**Crystals that contain tantalum: volume per atom and density**

For 9 crystals that contain tantalum I calculated the volume per atom and density with SevenNet-l3i5, using SevenNet, and collected the results in the table below. Unlike the other columns, the mean atomic mass is simply worked out from the formula.

```
crystal           volume per atom (Å³)  mean atomic mass (u)  density (g/cm³)
TaMo3 (Fm-3m)                     16.5                117.20           11.830
Ta2Nb3N5 (C2/m)                   11.0                 71.07           10.713
TaNbB2 (Amm2)                     11.5                 73.87           10.690
ZrTaC2 (P-6m2)                    12.7                 74.05            9.672
Hf2TiTaO8 (Pmm2)                  10.9                 59.48            9.036
ZrTi2TaN4 (C2/m)                  10.5                 52.99            8.367
Ba2TaBiO6 (I4/m)                  16.2                 76.06            7.778
LaYTa2O8 (C2)                     13.4                 59.81            7.437
TiTaSi4 (P2_1/m)                  14.8                 56.86            6.364
```

The volume per atom ranges from 10.5 Å³ for ZrTi2TaN4 up to 16.5 Å³ for TaMo3. There is a general tendency for the mean atomic mass to be higher when the volume per atom is larger, but it is a tendency, not a strict rule. TiTaSi4 and Ta2Nb3N5 go against the trend. The volume per atom is larger for TiTaSi4 (14.8 Å³ versus 11.0 Å³), but the mean atomic mass of TiTaSi4 (56.86 u) is lower than that of Ta2Nb3N5 (71.07 u). Whether every one of these crystals can be made is a separate question that these calculations do not answer. Some exist only on paper.